## Minimum direct gap, density and volume per atom computed for a set of crystals with the antifluorite structure

For this entry we calculated the minimum direct gap, density and volume per atom of 6 crystals with the antifluorite structure, using r2SCAN+D3(BJ) as implemented in GPAW. No calculation is needed for the mean atomic mass: it follows from the chemical formula.

| crystal | minimum direct gap (eV) | density (g/cm³) | volume per atom (Å³) | mean atomic mass (u) |
|---|---|---|---|---|
| K2S | 3.07 | 1.87 | 32.682 | 37 |
| Rb2S | 2.80 | 2.94 | 38.212 | 68 |
| Rb2Te | 2.55 | 3.25 | 50.849 | 100 |
| Rb2Se | 2.57 | 3.26 | 42.423 | 83 |
| Mg2Sn | 2.13 | 3.67 | 25.232 | 56 |
| Rb2O | 2.57 | 4.11 | 25.163 | 62 |

No crystal in the table has a volume per atom above that of Rb2Te (50.849 Å³) or below that of Rb2O (25.163 Å³). Crystals with a larger volume per atom tend to have a higher mean atomic mass as well, though this is a tendency and not a strict rule. For K2S and Rb2O the rule breaks down. The volume per atom is 32.682 Å³ for K2S and 25.163 Å³ for Rb2O, while the mean atomic mass is 37 u for K2S and 62 u for Rb2O, so the mean atomic mass of K2S is lower. Each step down the group in Rb2O 25.163 Å³, Rb2S 38.212 Å³, Rb2Se 42.423 Å³, Rb2Te 50.849 Å³ brings a higher value of the volume per atom.